# The minimum direct gap and effective hole mass of crystals that contain selenium

The table below gives the minimum direct gap and effective hole mass of 15 crystals that contain selenium, calculated with r2SCAN+D3(BJ) in VASP. All crystal structures were relaxed beforehand with PBE+D3(BJ). The mean atomic mass requires no calculation, being determined by the formula.

```
crystal        structure  minimum direct gap (eV)  mean atomic mass (u)  hole mass (mₑ)
Al2TeSe              R3m                    1.815                 65.13            0.37
AlGaIn4Se3S3          Cm                    1.774                 74.09            0.46
SnSeS                 P1                    1.243                 76.58            0.66
GeSnSe3S              Cm                    0.666                 76.72            0.64
Sn4Se5S3              Pm                    1.083                 80.49            0.73
GaInSe2            P-6m2                    0.903                 85.62            0.25
GaInSe2            P-3m1                    0.856                 85.62            0.22
GaInSe2             P3m1                    0.758                 85.62            0.21
Ga2TeSe             P3m1                    0.716                 86.50            0.19
TeSe5                 C2                    0.569                 87.08            0.20
In4Se3S              R3m                    0.621                 91.03            0.18
GaIn3Se4            P3m1                    0.732                 91.26            0.21
AlGaIn2Te2Se2         Pm                    0.639                 92.44            0.19
AlAuSe2           Pmn2_1                    0.636                 95.47            0.32
In4Te2SeS             Cm                    0.504                103.19            0.21
```

Of the crystals listed, Sn4Se5S3 has the largest effective hole mass (0.73 mₑ) and In4Se3S the smallest effective hole mass (0.18 mₑ). There is a general tendency for a larger effective hole mass to be accompanied by a lower mean atomic mass. The tendency does not hold for AlAuSe2 and Ga2TeSe. Here the crystal with the larger effective hole mass, AlAuSe2 (0.32 mₑ against 0.19 mₑ), has the higher mean atomic mass (95.47 u against 86.50 u). Sn4Se5S3 and Al2TeSe likewise break the trend. The effective hole mass of Sn4Se5S3 is larger, at 0.73 mₑ compared with 0.37 mₑ, whereas its mean atomic mass is higher: 80.49 u against 65.13 u for Al2TeSe. Of the crystals listed, 3 contain tin. Their mean effective hole mass is 0.68 mₑ, compared with 0.25 mₑ for the others. Calculations of this kind do not show whether all of these crystals can be made, and some of them exist only on paper.